Crystals of space group Amm2 that contain phosphorus: calculated mean nearest-neighbour distance and density

Using PET-OMAD-S as implemented in UPET, we computed the mean nearest-neighbour distance and density of 18 crystals of space group Amm2 that contain phosphorus. The table below summarizes these values. No calculation is needed for the mean atomic mass, which follows from the formula of each crystal.

| crystal | mean atomic mass (u) | mean nearest-neighbour distance (Å) | density (g/cm³) |
|---|---|---|---|
| Al3B3PN5 | 17.87 | 1.6204 | 2.759 |
| TiPN3 | 24.17 | 1.7026 | 3.149 |
| VIn2PO8 | 36.63 | 1.7046 | 4.718 |
| Al2B2PN3 | 18.57 | 1.7652 | 3.115 |
| AlIn3P3N | 59.80 | 2.2725 | 4.634 |
| W3Mo3B2P2 | 92.29 | 2.2817 | 12.165 |
| Ag5PS4Cl2 | 64.12 | 2.3238 | 5.182 |
| Au4SiPbP4 | 114.71 | 2.3365 | 9.622 |
| Al2GaInP4 | 45.30 | 2.3826 | 3.492 |
| AlGa3As3P | 61.49 | 2.4089 | 4.619 |
| Al2In2AsP3 | 56.43 | 2.4323 | 4.007 |
| ZrHf3P3C | 91.45 | 2.4403 | 9.355 |
| Al2In2As3P | 67.42 | 2.4715 | 4.531 |
| Au2PbSbP | 150.77 | 2.4930 | 9.977 |
| Al2In2SbAs2P | 73.27 | 2.5030 | 4.644 |
| Ga4Sb3P | 84.39 | 2.5062 | 5.343 |
| Ta2AsP | 116.95 | 2.5304 | 11.937 |
| In4SbP3 | 84.25 | 2.5806 | 5.082 |

The highest density in the table belongs to W3Mo3B2P2 (12.165 g/cm³), and the lowest belongs to Al3B3PN5 (2.759 g/cm³). There is a broad tendency for the mean atomic mass to be higher in crystals whose density is higher. The trend does not hold for VIn2PO8 and Al2In2As3P. Although the density of VIn2PO8, 4.718 g/cm³, is higher than that of Al2In2As3P, 4.531 g/cm³, its mean atomic mass is lower, at 36.63 u against 67.42 u. The atoms of Al2In2As3P take up more space than those of VIn2PO8, at 24.7 Å³ compared with 12.9 Å³, and this outweighs their greater mass, making Al2In2As3P the less dense crystal. Of the entries, 8 crystals contain aluminium, and their mean density is 3.975 g/cm³, whereas the remaining crystals average 7.653 g/cm³.